### Table of electron affinity, ionisation energy and minimum direct gap for films that contain sodium

Calculations with HSE06@PBE, run in GPAW, provide the electron affinity, ionisation energy and minimum direct gap of the 11 films that contain sodium below. A separate method, r2SCAN, supplies the relaxed crystal structures used here.

```
crystal        crystal structure    film  electron affinity (eV)  ionisation energy (eV)  minimum direct gap (eV)
Na3Sb(0001)             P6_3/mmc  19.1 Å                   2.074                     3.1                     1.05
Na3BiO4(010)                P2/c  13.4 Å                   3.552                     6.1                     2.55
KNaTe(001)                  Pnma  18.5 Å                   1.471                     4.0                     2.57
NaLiSiH6(110)              F-43m  10.0 Å                   2.607                     5.5                     2.88
NaBiS2(11-20)               R-3m   4.1 Å                   2.377                     5.5                     3.31
NaNO2(010)                  Imm2   8.1 Å                   3.774                     7.5                     3.76
NaH(001)               rock salt  21.5 Å                   0.822                     4.9                     4.63
Na2Be2O3(001)             P2_1/c   9.8 Å                   1.399                     6.0                     4.66
NaCNO(11-20)                 R3m   5.2 Å                   1.288                     7.0                     5.69
NaMoO3F(010)              P2_1/m   3.7 Å                   3.480                     9.2                     5.72
NaBF4(100)                  Cmcm   3.4 Å                   1.285                    11.0                     9.76
```

NaBF4(100) shows the largest minimum direct gap in the table, at 9.76 eV, while Na3Sb(0001) shows the smallest minimum direct gap, at 1.05 eV. The table shows a tendency for the ionisation energy to be higher when the minimum direct gap is larger. Compared with Na3BiO4(010), NaH(001) has a larger minimum direct gap (4.63 eV against 2.55 eV) and still an ionisation energy that is lower (4.9 eV against 6.1 eV).